Exercise: formation energy and density of states near the Fermi level for a set of crystals of space group P4mm

The table below lists the formation energy and density of states near the Fermi level of 14 crystals of space group P4mm, all calculated with PBEsol in Quantum ESPRESSO.

```
crystal      formation energy (eV/atom)  DOS within 0.2 eV of the Fermi level (states/eV per atom)
WMoSi3Ge                        -0.4101                                                       0.12
BaYMnCuO5                       -2.3092                                                       0.23
CuAu2Sn                         -0.0379                                                       0.29
Cu2PbAsP                         0.0851                                                       0.34
AlGaNiRu                        -0.5456                                                       0.35
TiAlNiRu                        -0.6589                                                       0.36
Al3CoPtIr                       -0.8021                                                       0.38
Li2PbAsP                        -0.0944                                                       0.40
ZnPdRuPb                         0.0319                                                       0.43
Li2PbBiSb                       -0.1074                                                       0.43
HfNbPb2O6                       -2.3123                                                       0.45
Zn2Fe3Co3C2                     -0.0391                                                       0.72
Fe2Pd3Pt3                       -0.1450                                                       1.00
MnNi3Pt4                        -0.1193                                                       1.41
```

No clear tendency links the formation energies to the densities of states near the Fermi level of these crystals. The formation energy is highest for Cu2PbAsP (0.0851 eV/atom) and lowest for HfNbPb2O6 (-2.3123 eV/atom).